### Crystals that contain ruthenium compared by maximum zone-centre phonon frequency without LO shift, formation energy and mean nearest-neighbour distance

We calculated the maximum zone-centre phonon frequency without LO shift, formation energy and mean nearest-neighbour distance of 12 crystals that contain ruthenium. The method was PET-OMat-S, and the runs were done in UPET.

| crystal | max. phonon at Γ, no LO shift (cm⁻¹) | formation energy (eV/atom) | mean nearest-neighbour distance (Å) |
|---|---|---|---|
| Pt3RuSi3Ge (Pm) | 395.5 | −0.61 | 2.4426 |
| Ru4GeSn (P-6) | 329.1 | 0.24 | 2.5116 |
| NbCoRu (Imma) | 323.1 | −0.09 | 2.5932 |
| NiRu3 (Immm) | 303.3 | 0.32 | 2.4636 |
| PdRuGe (P4/nmm) | 269.3 | −0.13 | 2.4670 |
| Ga2Ru3Sb2 (C2/m) | 238.6 | −0.08 | 2.5774 |
| Ru2SiSn (P-6m2) | 364.6 | −0.01 | 2.5934 |
| CrRuB8 (P2/m) | 922.8 | −0.16 | 1.8158 |
| Al5Ru3Mo3 (Cm) | 364.2 | −0.20 | 2.6101 |
| Ag3Ru (Cmmm) | 182.6 | 0.34 | 2.7659 |
| Ta4Al3Ru (Im-3m) | 300.5 | 0.03 | 2.7823 |
| PdRuSi2 (P2_1/m) | 408.6 | −0.58 | 2.4349 |

Now compare the maximum zone-centre phonon frequency without LO shift with the formation energy. Crystals whose maximum zone-centre phonon frequency without LO shift is higher mostly have a lower formation energy. This is a tendency, not a strict rule. Compare Ru4GeSn with PdRuGe. The maximum zone-centre phonon frequency without LO shift is 329.1 cm⁻¹ for Ru4GeSn and 269.3 cm⁻¹ for PdRuGe. The formation energy is 0.24 eV/atom for Ru4GeSn and −0.13 eV/atom for PdRuGe. So here the trend breaks, since the formation energy of Ru4GeSn is higher.